## Calculated mean nearest-neighbour distance and surface energy of films with (010) faces that contain oxygen

This entry gives the calculated mean nearest-neighbour distance and surface energy for 7 films with (010) faces that contain oxygen, obtained with PBE in CP2K.

```
crystal	crystal structure	film	mean nearest-neighbour distance (Å)	surface energy (J/m²)
Ta2O5(010)	Pmmn	13.1 Å	1.90	0.662
TiGeO4(010)	Cmmm	12.9 Å	1.89	0.756
TiIrO4(010)	Cmmm	9.7 Å	1.94	0.869
SnSiO4(010)	Cmmm	12.9 Å	1.87	1.076
YNbO4(010)	P2/c	10.8 Å	1.95	1.154
NbWO4(010)	Cmmm	3.5 Å	1.96	1.154
HfO2(010)	Pca2_1	5.1 Å	1.99	1.726
```

A larger mean nearest-neighbour distance generally goes along with a higher surface energy in this table, although the trend is not strict. Compared with SnSiO4(010), Ta2O5(010) has a larger mean nearest-neighbour distance (1.90 Å against 1.87 Å) and still a surface energy that is lower (0.662 J/m² against 1.076 J/m²). The surface energy ranges from 0.662 J/m² for Ta2O5(010) to 1.726 J/m² for HfO2(010).